The table lists change in volume per atom and distance to the site's neighbours for 11 point defects in crystals that contain gallium. We compute every value with GFN1-xTB, running tblite.

```json
[
  {"crystal": "Ga3AlAs4", "crystal structure": "P3m1", "defect": "C-doped, cell of 32 atoms", "change in volume (%)": -3.732, "mean distance to neighbours (Å)": 2.15},
  {"crystal": "Al2GaAsP2", "crystal structure": "Imm2", "defect": "Si-doped, cell of 30 atoms", "change in volume (%)": 1.437, "mean distance to neighbours (Å)": 2.34},
  {"crystal": "Al4GaAs5", "crystal structure": "R3m", "defect": "S-doped, cell of 30 atoms", "change in volume (%)": 1.157, "mean distance to neighbours (Å)": 2.37},
  {"crystal": "AlGaAsP", "crystal structure": "Pmm2", "defect": "12.5% Zn", "change in volume (%)": 0.797, "mean distance to neighbours (Å)": 2.54},
  {"crystal": "GaInAsP", "crystal structure": "P3m1", "defect": "12.5% Hg", "change in volume (%)": -0.053, "mean distance to neighbours (Å)": 2.57},
  {"crystal": "Ga3InP4", "crystal structure": "R3m", "defect": "Hg-doped, +3% biaxial strain in the (0001) plane, cell of 32 atoms", "change in volume (%)": 0.628, "mean distance to neighbours (Å)": 2.58},
  {"crystal": "GaP", "crystal structure": "I-4m2", "defect": "25% Sn, +2.4% biaxial strain in the (001) plane", "change in volume (%)": 3.522, "mean distance to neighbours (Å)": 2.63},
  {"crystal": "AlGa6As5P2", "crystal structure": "R3m", "defect": "25% Se", "change in volume (%)": 2.366, "mean distance to neighbours (Å)": 2.63},
  {"crystal": "GaInP2", "crystal structure": "P-4m2", "defect": "Pb-doped, cell of 32 atoms", "change in volume (%)": 1.633, "mean distance to neighbours (Å)": 2.64},
  {"crystal": "Al2GaInP4", "crystal structure": "P-4m2", "defect": "12.5% Bi", "change in volume (%)": 6.585, "mean distance to neighbours (Å)": 2.64},
  {"crystal": "AlGa2As3", "crystal structure": "Imm2", "defect": "Te-doped, cell of 30 atoms", "change in volume (%)": 3.276, "mean distance to neighbours (Å)": 2.68}
]
```

Al2GaInP4 with 12.5% Bi has the largest change in volume per atom in the table, 6.585 %, and C-doped Ga3AlAs4 has the smallest, -3.732 %. When the change in volume per atom goes up, the distance to the site's neighbours mostly goes up with it.

Compare Si-doped Al2GaAsP2 with GaInAsP with 12.5% Hg. With 1.437 % against -0.053 %, Si-doped Al2GaAsP2 has the larger change in volume per atom, yet its distance to the site's neighbours of 2.34 Å comes out smaller than the 2.57 Å we find for GaInAsP with 12.5% Hg. Averaging the change in volume per atom over the 7 crystals that contain arsenic gives 0.750 %. Over the remaining crystals it gives 3.092 %.